### Table of volume per atom and band gap for crystals that contain oxygen

The following values of volume per atom and band gap were obtained from PBEsol calculations in the unnamed plane-wave code for 6 crystals that contain oxygen. The column of mean atomic mass requires no calculation, as it is determined by the formula.

```
crystal             mean atomic mass (u)  volume per atom (Å³)  band gap (eV)
Sr2ZrHfO6 (P4/mbm)                    54                  13.6            3.9
TaBiO4 (Cmmm)                         76                  14.1            1.7
TiWO5 (I4mm)                          45                  17.3            0.7
KScNb2O6 (Amm2)                       37                  12.8            0.0
Ca2Ni2O5 (P4/mmm)                     31                  11.0            0.0
NbNiO4 (P2/c)                         36                  10.1            0.0
```

On the whole, a higher mean atomic mass goes together with a larger band gap in this table. The tendency does not hold for every pair. For TaBiO4, the mean atomic mass is higher than for Sr2ZrHfO6 (76 u and 54 u), but the band gap is smaller (1.7 eV and 3.9 eV).

As a rule, the band gaps obtained with PBEsol fall below the measured values.